Table 1 gives calculated values of effective electron mass and band gap for 13 crystals that contain nitrogen. The calculations used PBE and were run in CP2K 2026.2. All calculations start from structures that had been relaxed with PBEsol. Mean atomic masses are fixed by the composition. They do not depend on the calculations.

```
crystal	electron mass (mₑ)	band gap (eV)	mean atomic mass (u)
AlBN2 (P3m1)	0.502	4.2	16
MgSiN2 (Pna2_1)	0.353	4.1	20
SiGeN2O (P2_1)	0.429	3.9	29
Zr3Si3N8 (P-6)	0.487	2.1	34
YSc3B2N6 (Cm)	1.285	2.1	27
Hf3Si3N8 (C2)	0.627	1.8	52
Ti3Si3N8 (R3)	1.650	1.7	24
ScAlIn2N4 (R3m)	0.377	1.6	45
Si2GeSn3N8 (C2)	0.222	1.1	43
YScGaN3 (Imm2)	0.353	0.9	41
HfGe5N8 (R-3m)	0.163	0.9	47
ZnSiN2 (R3m)	0.257	0.8	30
YGaN2 (P-4m2)	0.226	0.5	47
```

AlBN2 shows the largest band gap in the table, with 4.2 eV. YGaN2 lies at the other end, with 0.5 eV. Crystals with a higher mean atomic mass tend to have a smaller band gap. The trend does not hold for Hf3Si3N8 relative to ZnSiN2. The mean atomic mass is higher for Hf3Si3N8 (52 u) than for ZnSiN2 (30 u). The band gap of Hf3Si3N8 (1.8 eV) is nonetheless larger than that of ZnSiN2 (0.8 eV).